The table lists shear modulus, Poisson's ratio, Debye temperature and longitudinal speed of sound for 13 crystals that contain aluminium. All values were calculated at the r2SCAN+rVV10 level with the unnamed code.

```
crystal      structure  shear modulus (GPa)  Poisson's ratio  elastic Debye temperature (K)  longitudinal speed of sound (km/s)
AlInBiAs           R3m                   26            0.288                          223.2                               3.824
AlInBiP            R3m                   27            0.289                          241.3                               4.071
Mg3Al       Cu3Au type                   28            0.260                          447.5                               6.512
GaAlSb2          P-4m2                   33            0.254                          281.5                               4.544
Cr3AlCd2S8        R-3m                   35            0.332                          363.2                               5.811
CrAl3Cd2S8        R-3m                   36            0.326                          384.0                               6.071
Al4As3P           Amm2                   46            0.260                          433.9                               6.465
AlNi         CsCl type                   85            0.296                          547.2                               6.938
Al3NiPt           P3m1                   89            0.261                          464.7                               6.045
AlRh         CsCl type                  109            0.287                          512.2                               6.657
ScAlO3             R3c                  111            0.264                          806.9                               9.169
AlOs2Mo        Heusler                  132            0.311                          411.1                               5.703
TaAlFe2        Heusler                  165            0.224                          560.3                               6.617
```

Among the crystals listed, shear modulus is highest for TaAlFe2 and lowest for AlInBiAs, with 165 GPa and 26 GPa respectively. The data show a general tendency for shear modulus to increase as Debye temperature increases. The tendency does not hold for AlNi compared with AlOs2Mo. Although AlNi has the higher Debye temperature (547.2 K, against 411.1 K for AlOs2Mo), its shear modulus of 85 GPa is lower than the 132 GPa of AlOs2Mo.

The data say nothing about whether the crystals can be prepared. Some of them are purely hypothetical.